Below are 12 point defects in crystals that contain zinc with their change in volume per atom and distance to the site's neighbours, each calculated with PBEsol using VASP.

| crystal | crystal structure | defect | change in volume (%) | mean distance to neighbours (Å) |
|---|---|---|---|---|
| MgZn4O5 | Imm2 | 25% Fe | 0.328 | 1.988 |
| ZnGeAs2 | I-42d | 12.5% Ag, +3% biaxial strain in the (001) plane | 0.345 | 2.520 |
| ZnAl2SnO6 | P-3m1 | In-doped, cell of 40 atoms | 0.932 | 2.054 |
| Zn4CdSe5 | R3m | 20% Sb | 3.780 | 2.635 |
| Zn5SeS4 | R3m | Ga-doped, cell of 40 atoms | 1.163 | 2.461 |
| MgZn3O4 | P3m1 | Cl-doped, cell of 32 atoms | 4.429 | 2.364 |
| ZnGa2O4 | spinel | Cd-doped, cell of 56 atoms | 1.323 | 2.117 |
| ZnGeO3 | R-3 | Cu-doped, cell of 40 atoms | −0.184 | 2.015 |
| ZnSnN2 | R3m | Ga-doped, cell of 28 atoms | 0.327 | 1.974 |
| MgZn4Cd3O8 | P3m1 | 25% Ni | −0.626 | 1.950 |
| Mg6ZnO7 | R-3m | 14.3% N | 1.774 | 2.202 |
| Zn3HgSe2S2 | Amm2 | 12.5% Sb | 2.112 | 2.583 |

A larger change in volume per atom generally goes along with a larger distance to the site's neighbours in this table, although the trend is not strict. Against the trend, the distance to the site's neighbours of Cd-doped ZnGa2O4 is smaller than that of ZnGeAs2 with 12.5% Ag, 2.117 Å against 2.520 Å, although its change in volume per atom is larger, 1.323 % against 0.345 %.

The tendency fails for Cl-doped MgZn3O4 and Zn3HgSe2S2 with 12.5% Sb too. Here Cl-doped MgZn3O4 has the larger change in volume per atom, 4.429 % against 2.112 %, but its distance to the site's neighbours (2.364 Å) is smaller than that of Zn3HgSe2S2 with 12.5% Sb (2.583 Å). A mean distance to the site's neighbours of 2.560 Å holds for the 3 crystals that contain selenium, against 2.132 Å for the rest. The table places Zn4CdSe5 with 20% Sb at the top in distance to the site's neighbours with 2.635 Å and MgZn4Cd3O8 with 25% Ni at the bottom with 1.950 Å.